The density and volume per atom of crystals that contain phosphorus

Here the calculated density and volume per atom are shown for 8 crystals that contain phosphorus. The values come from PBE calculations carried out in the unnamed code. Unlike the other columns, the mean atomic mass needs no calculation, since it is fixed by the formula alone.

```
crystal	structure	density (g/cm³)	mean atomic mass (u)	volume per atom (Å³)
Ge4P	I-43m	4.98	64	21.43
Cd2P3	R-3c	4.87	64	21.66
NbP	Pm	6.43	62	16.00
YP	zinc blende	3.20	60	31.10
BaCaP3	P6_3/mmc	3.77	54	23.81
Zn2P	P4/nmm	5.25	54	17.04
ZnGeP2	chalcopyrite	4.05	50	20.50
Ga2P3	P-3m1	4.20	46	18.39
```

Of the crystals in the table, NbP has the highest density, at 6.43 g/cm³, and YP has the lowest, at 3.20 g/cm³. The density mostly runs against the volume per atom, so that a larger volume per atom tends to come with a lower density. Ga2P3 and Ge4P are one counterexample. The volume per atom of Ge4P (21.43 Å³) is larger than that of Ga2P3 (18.39 Å³), but the density of Ge4P (4.98 g/cm³) is higher than that of Ga2P3 (4.20 g/cm³). Density depends on the mean atomic mass and the volume per atom, and for Ge4P the first of these decides the outcome. Its atoms weigh 64 u on average, compared with 46 u for Ga2P3, which makes Ge4P the denser crystal despite its larger volume per atom. Cd2P3 and ZnGeP2 also depart from the tendency: the volume per atom is larger for Cd2P3 (21.66 Å³) than for ZnGeP2 (20.50 Å³), whereas the density is higher for Cd2P3 (4.87 g/cm³) than for ZnGeP2 (4.05 g/cm³). Comparing Cd2P3 with ZnGeP2, the volume per atom alone would suggest a lower density for Cd2P3. Its atoms, however, are heavier on average, at 64 u compared with 50 u. As density equals mean atomic mass over volume per atom, this makes Cd2P3 the denser crystal.